Listed below are 10 crystals of space group I-4 with their transverse speed of sound and effective electron mass, each worked out in VASP 6.6.1 with PBEsol.

| crystal | transverse speed of sound (km/s) | electron mass (mₑ) |
|---|---|---|
| BeSO4 | 3.7 | 0.61 |
| Li2LuYF8 | 2.6 | 0.58 |
| ZnGa2Te4 | 1.9 | 0.33 |
| MgAl2GeN4 | 5.1 | 0.27 |
| Al2HgS4 | 2.3 | 0.25 |
| Zn2InPN4 | 3.7 | 0.24 |
| GaAuSiSe4 | 1.8 | 0.13 |
| LiIn2AgTe4 | 1.5 | 0.10 |
| LiIn2CuTe4 | 1.6 | 0.08 |
| Cd4TeSeS2 | 1.7 | 0.07 |

As a rule of thumb, the transverse speed of sound tends to be higher where the effective electron mass is larger. There are exceptions. ZnGa2Te4 goes against this: its effective electron mass is larger than that of Zn2InPN4 (0.33 mₑ against 0.24 mₑ), yet its transverse speed of sound is lower (1.9 km/s against 3.7 km/s). Li2LuYF8 and MgAl2GeN4 also go against the trend: Li2LuYF8 has the larger effective electron mass (0.58 mₑ against 0.27 mₑ), yet its transverse speed of sound of 2.6 km/s is lower than the 5.1 km/s of MgAl2GeN4. Of all the crystals in the table, BeSO4 has the largest effective electron mass at 0.61 mₑ, while Cd4TeSeS2 has the smallest effective electron mass at 0.07 mₑ. The mean effective electron mass is 0.15 mₑ among the 4 crystals that contain tellurium, compared with 0.35 mₑ among the rest.